A table of longitudinal speed of sound, density and Young's modulus for crystals of space group Pm-3m that contain tellurium

Below are calculated values of the longitudinal speed of sound, density and Young's modulus for 12 crystals of space group Pm-3m that contain tellurium, obtained with MACE-MPA-0 in MACE.

| crystal | longitudinal speed of sound (km/s) | density (g/cm³) | Young's modulus (GPa) |
|---|---|---|---|
| Pb4Te3S | 2.918 | 7.7 | 51.0 |
| SnPb3Te4 | 2.969 | 7.5 | 52.3 |
| Pb4TeS3 | 3.181 | 7.4 | 57.5 |
| Cd3PbTe4 | 3.015 | 7.1 | 47.8 |
| Zn3PbTe4 | 3.181 | 6.9 | 51.5 |
| Te | 2.919 | 6.5 | 28.0 |
| Ge4Te3S | 4.146 | 5.7 | 83.5 |
| Ba4TeSe3 | 3.619 | 4.9 | 53.2 |
| Ge4TeS3 | 4.790 | 4.8 | 87.5 |
| Sr4Te3S | 3.881 | 4.5 | 56.2 |
| Ca4Te3Se | 4.230 | 4.1 | 65.0 |
| Sr4TeS3 | 4.565 | 3.9 | 70.3 |

The density and the longitudinal speed of sound broadly move in opposite directions: a higher density usually comes with a lower longitudinal speed of sound. Pb4TeS3 and Te go against this tendency: with a density of 7.4 g/cm³, Pb4TeS3 exceeds Te (6.5 g/cm³) in this respect, yet its longitudinal speed of sound, 3.181 km/s, is higher than that of Te, 2.919 km/s. Ge4TeS3 and Ca4Te3Se also go against the tendency: Ge4TeS3 has the higher density (4.8 g/cm³ against 4.1 g/cm³), yet its longitudinal speed of sound is higher than that of Ca4Te3Se (4.790 km/s against 4.230 km/s). The highest density in the table belongs to Pb4Te3S, at 7.7 g/cm³, while Sr4TeS3 has the lowest, at 3.9 g/cm³.